This table lists the density of states near the Fermi level and work function of 10 films that contain ruthenium. All values were calculated with PBEsol in VASP. The structures used here come from an earlier relaxation with PBE.

```
crystal,crystal structure,film,DOS within 0.2 eV of the Fermi level (states/eV per atom),work function (eV)
RuSi(110),CsCl type,8.3 Å,0.44,4.99
Al2CuRu(110),P4/mmm,8.7 Å,0.44,4.78
RuO2(001),rutile,9.4 Å,0.46,4.54
LaRuSi3(100),I4mm,8.5 Å,0.46,4.05
TiAlRu2(110),–,"9 Å, Al at the surface",0.60,4.68
LuRu2Si2(100),I4/mmm,8.3 Å,0.70,4.55
TiRu(110),–,"9 Å, Ti at the surface",0.73,4.65
ScTiRu2(110),–,"9 Å, Ti at the surface",0.88,4.48
CuRu3(11-20),P-6m2,8.1 Å,1.19,4.45
FeRu(110),CsCl type,10.5 Å,1.46,4.95
```

The largest work function belongs to RuSi(110) (4.99 eV). The smallest work function belongs to LaRuSi3(100) (4.05 eV). There is no clear link between the density of states near the Fermi level and the work function here.